Crystals of space group P6/mmm: calculated lattice parameter c and Young's modulus

For 6 crystals of space group P6/mmm, we calculated the lattice parameter c and Young's modulus with PBE, using Quantum ESPRESSO 7.5, and the results are collected in the table below.

| crystal | c (Å) | Young's modulus (GPa) |
|---|---|---|
| TiB2 | 3.225 | 577.7 |
| MgB2 | 3.518 | 282.4 |
| WO3 | 3.834 | 279.4 |
| Li3N | 3.867 | 84.3 |
| Li3P | 4.752 | 38.0 |
| Li3As | 4.913 | 32.0 |

Without a single exception, the order of the crystals by Young's modulus is the opposite of their order by lattice parameter c. For the 3 crystals that contain lithium, the mean Young's modulus comes to 51.4 GPa, against 379.8 GPa for all others.